### Table of maximum atomic spin moment, degree of spin polarisation near the Fermi level and density of states near the Fermi level, crystals that contain nickel

The table below lists maximum atomic spin moment, degree of spin polarisation near the Fermi level and density of states near the Fermi level for 19 crystals that contain nickel, calculated with BLYP in SIESTA. The structures had been relaxed with PBE beforehand. Mean atomic mass comes from the formula alone, not from the calculations.

```
crystal      structure  max. spin moment of an atom (μB)  mean atomic mass (u)  degree of spin polarisation (%)  DOS within 0.2 eV of the Fermi level (states/eV per atom)
Fe5NiGeSn         Amm2                              2.42                  66.2                            13.26                                                      0.649
Al2CoNi         P4/mmm                              0.45                  42.9                            13.43                                                      0.510
In2CoNi         P4/mmm                              0.82                  86.8                            23.51                                                      0.597
Ni3Cu             Cmmm                              0.58                  59.9                            67.38                                                      1.279
FeNi3       Cu3Au type                              2.83                  58.0                            60.90                                                      0.742
Fe4Ni             R-3m                              2.61                  56.4                            66.86                                                      0.991
MnFeNi6         P4/mmm                              3.39                  57.9                            40.14                                                      0.716
CoNiGe            P3m1                              0.49                  63.4                            17.31                                                      0.780
CoNi2Mo          F-43m                              0.70                  68.1                            20.89                                                      1.157
CoNi2Pd          F-43m                              1.96                  70.7                            78.20                                                      1.375
MnCoNi2           Pmmm                              3.20                  57.8                            24.24                                                      0.933
Ni3Cu           I4/mmm                              0.52                  59.9                            68.38                                                      1.249
Co2NiAg         I4/mmm                              1.70                  71.1                            77.30                                                      1.339
Fe2CoNi         P4/mmm                              2.64                  57.3                            68.47                                                      0.980
Ni3Cu             R-3m                              0.63                  59.9                            72.79                                                      1.393
Co2NiPdPt2        C2/m                              1.90                 112.2                            62.73                                                      1.099
TiAl2Ni         I4/mmm                              0.88                  40.1                            18.09                                                      1.028
Ni2Pd             Immm                              0.74                  74.6                            83.24                                                      1.677
Ni5Pt             Cmmm                              0.68                  81.4                            76.86                                                      1.613
```

As a rule, density of states near the Fermi level and degree of spin polarisation near the Fermi level go up together here: a higher density of states near the Fermi level mostly comes with a higher degree of spin polarisation near the Fermi level. The tendency breaks for TiAl2Ni and FeNi3. Although the density of states near the Fermi level of TiAl2Ni (1.028 states/eV per atom) is higher than that of FeNi3 (0.742 states/eV per atom), the degree of spin polarisation near the Fermi level of TiAl2Ni (18.09 %) is lower than that of FeNi3 (60.90 %). Degree of spin polarisation near the Fermi level ranges from 13.26 % for Fe5NiGeSn to 83.24 % for Ni2Pd.